Calculations with VASP 6.6.1 at the PBE level have now been completed for 10 crystals of space group Pmm2, and the table gives their formation energies. Only the mean atomic mass does not come from the calculations, since it follows directly from the formula.

| crystal | formation energy (eV/atom) | mean atomic mass (u) |
|---|---|---|
| Zn5Pt3 | -0.3712 | 114.0 |
| YGaIn2As4 | -0.3098 | 86.0 |
| Al2InBN4 | -0.2329 | 29.5 |
| BaNaLi4Si2 | -0.1652 | 30.5 |
| Cu3Pt3SnSb | -0.1557 | 127.0 |
| InAg6Bi | 0.0010 | 121.4 |
| B4As3N | 0.0645 | 35.3 |
| ZrCu6Mo | 0.0728 | 71.1 |
| Co5Cu3 | 0.1226 | 60.7 |
| Ta3Si5Ge8 | 0.4566 | 79.0 |

No clear connection between mean atomic mass and formation energy appears in these results. For formation energy, the range runs from -0.3712 eV/atom for Zn5Pt3 up to 0.4566 eV/atom for Ta3Si5Ge8.